# Maximum gap near the Fermi level, change in volume per atom, distance to the site's neighbours and substitution energy of point defects in crystals that contain aluminium

The table below lists the maximum gap near the Fermi level, change in volume per atom, distance to the site's neighbours and substitution energy of 11 point defects in crystals that contain aluminium, all calculated with PBEsol in VASP.

\begin{tabular}{lrrrrrr}
\hline
crystal & crystal structure & defect & max. gap near the Fermi level (eV) & change in volume (\%) & mean distance to neighbours (Å) & substitution energy (eV) \\
\hline
Al3Sb2As & P3m1 & Sn-doped, cell of 24 atoms & 0.4 & 1.73 & 2.76 & 1.0 \\
GaAlP2 & P3m1 & O-doped, cell of 36 atoms & 0.5 & -2.26 & 2.19 & -1.8 \\
Al3SbAsP & P3m1 & Si-doped, +2.4\% biaxial strain in the (0001) plane, cell of 24 atoms & 0.5 & -0.46 & 2.45 & 1.0 \\
Al4SbAs2P & Pmm2 & Si-doped, cell of 32 atoms & 0.6 & 0.71 & 2.42 & 2.1 \\
Al6Sb5As & Pm & Ge-doped, cell of 24 atoms & 0.7 & -1.87 & 2.47 & 0.7 \\
AlGa5As4P2 & Pmm2 & Si-doped, cell of 24 atoms & 0.7 & -0.46 & 2.34 & 1.3 \\
ScAlN2 & C2/m & Si-doped, +1\% biaxial strain in the (001) plane, cell of 32 atoms & 0.7 & -0.09 & 2.03 & 1.8 \\
GaAl3As4 & P-43m & Be-doped, cell of 32 atoms & 1.3 & -1.73 & 2.28 & 0.9 \\
AlBN2 & P3m1 & Fe-doped, −1.6\% biaxial strain in the (0001) plane, cell of 36 atoms & 1.6 & 0.78 & 1.87 & 3.9 \\
ScAl2InN4 & I-4 & Si-doped, −1\% biaxial strain in the (001) plane, cell of 32 atoms & 2.6 & -1.94 & 1.82 & -0.7 \\
AlPO4 & C222\_1 & Si-doped, cell of 24 atoms & 5.4 & -0.81 & 1.64 & 4.5 \\
\hline
\end{tabular}

The change in volume per atom is largest for Sn-doped Al3Sb2As, at 1.73 %, and smallest for O-doped GaAlP2, at -2.26 %. In most of the table, the substitution energy grows with the change in volume per atom, so that a larger change in volume per atom tends to come with a higher substitution energy.

Sn-doped Al3Sb2As and Si-doped AlPO4 go against the tendency. Although the change in volume per atom of Sn-doped Al3Sb2As is larger (1.73 % versus -0.81 %), its substitution energy is lower than that of Si-doped AlPO4 (1.0 eV versus 4.5 eV). The 3 crystals that contain gallium have a mean change in volume per atom of -1.48 %, the others one of -0.24 %. We consider neutral defects only, with energies for atoms exchanged with the pure elements.